Listed are 9 point defects in crystals that contain iridium with their change in volume per atom and distance to the site's neighbours, as calculated in the unnamed code with r2SCAN.

| crystal | crystal structure | defect | change in volume (%) | mean distance to neighbours (Å) |
|---|---|---|---|---|
| Ti3IrSi4 | Pm | 12.5% Bi | 8.63 | 2.923 |
| IrO2 | P4_2/mnm | Zr-doped, cell of 24 atoms | 2.86 | 2.058 |
| Ti2Al2NiCu2Ir | P-4m2 | Cd-doped, cell of 32 atoms | 2.08 | 2.672 |
| Ni2PtIrSi4 | Pm | Al-doped, cell of 32 atoms | 1.54 | 2.633 |
| CrIr3 | Cu3Au type | Ti-doped, cell of 32 atoms | 0.45 | 2.715 |
| AlIr | CsCl type | 3.12% Ge | 0.21 | 2.579 |
| Nb3Ir | Pm-3n | Ta-doped, cell of 32 atoms | -0.02 | 2.989 |
| PtIr7 | C2/m | Ga-doped, cell of 32 atoms | -0.24 | 2.720 |
| Al2Ir | P4/mmm | Ni-doped, cell of 24 atoms | -1.13 | 2.554 |

The largest change in volume per atom was found for Ti3IrSi4 with 12.5% Bi, at 8.63 %. The smallest change in volume per atom was that of Ni-doped Al2Ir, at -1.13 %. The change in volume per atom and the distance to the site's neighbours did not follow each other in any clear way here.